### Calculated lattice parameter a and density for crystals of space group P3m1 that contain phosphorus

Table lists 12 crystals of space group P3m1 that contain phosphorus with lattice parameter a and density, calculated with SevenNet-0+D3(BJ) in SevenNet. Mean atomic mass is not a calculated result. It follows from the formula.

| crystal | a (Å) | mean atomic mass (u) | density (g/cm³) |
|---|---|---|---|
| LuZnAgP2 | 4.0108 | 82 | 7.4 |
| Cd2PCl | 4.2891 | 73 | 4.3 |
| GaInAsP | 4.0692 | 73 | 5.0 |
| AlInAsP | 4.0849 | 62 | 4.3 |
| In5BP2N4 | 3.5584 | 59 | 5.9 |
| AlGa3In2P6 | 3.9473 | 54 | 4.1 |
| Al2GaAs2P | 3.9551 | 51 | 3.9 |
| AlGa5P6 | 3.8427 | 47 | 3.9 |
| Al2AsP | 3.9226 | 40 | 3.1 |
| GaAlP2 | 3.8463 | 40 | 3.3 |
| Al2GaP3 | 3.8523 | 36 | 3.0 |
| LiPO2 | 3.4439 | 17 | 2.5 |

- Range of lattice parameter a: from 3.4439 Å for LiPO2 to 4.2891 Å for Cd2PCl.
- Crystals with a larger lattice parameter a mostly have a higher mean atomic mass as well.
- Counterexample: lattice parameter a of Al2AsP is larger than that of In5BP2N4 (3.9226 Å, 3.5584 Å), yet the mean atomic mass of Al2AsP is lower (40 u, 59 u).